**Results for crystals that contain fluorine: band gaps**

For 13 crystals that contain fluorine, the band gaps were calculated with G0W0@PBE using VASP 6.6.1, and the results are collected in the table below. All structures were first relaxed with r2SCAN and then used unchanged in the calculations. Note on the mean atomic mass: it follows from the composition and is not an output of the calculations.

\begin{tabular}{lrr}
\hline
crystal & mean atomic mass (u) & band gap (eV) \\
\hline
Y3CF5 (P-62m) & 41.52 & 2.3 \\
InF3 (R-3c) & 42.95 & 7.4 \\
CaTlF3 (cubic perovskite) & 60.29 & 7.0 \\
CsHgF3 (cubic perovskite) & 78.10 & 2.4 \\
Li2ClF (P4/mmm) & 17.08 & 9.7 \\
KZnF3 (cubic perovskite) & 32.29 & 7.6 \\
KBiF4 (R-3m) & 54.01 & 7.3 \\
MgAgF3 (cubic perovskite) & 37.83 & 5.1 \\
LiF (CsCl type) & 12.97 & 12.0 \\
CsCaF3 (cubic perovskite) & 46.00 & 10.4 \\
YOF (R-3m) & 41.30 & 7.1 \\
LiF (zinc blende) & 12.97 & 12.2 \\
BiOF (R-3m) & 81.33 & 4.1 \\
\hline
\end{tabular}

As a rule, though not in every case, the mean atomic mass is lower where the band gap is larger. Compare CaTlF3 with Y3CF5: the former has the larger band gap, at 7.0 eV against 2.3 eV, but its mean atomic mass of 60.29 u is higher than the 41.52 u of Y3CF5.

A second departure from the trend is found for CsCaF3 and MgAgF3. Although the band gap of CsCaF3 is larger (10.4 eV compared with 5.1 eV), its mean atomic mass is higher, at 46.00 u against 37.83 u for MgAgF3. The band gap ranges from 2.3 eV for Y3CF5 to 12.2 eV for LiF (zinc blende). The mean band gap is 11.3 eV among the 3 crystals that contain lithium and 6.1 eV among the rest.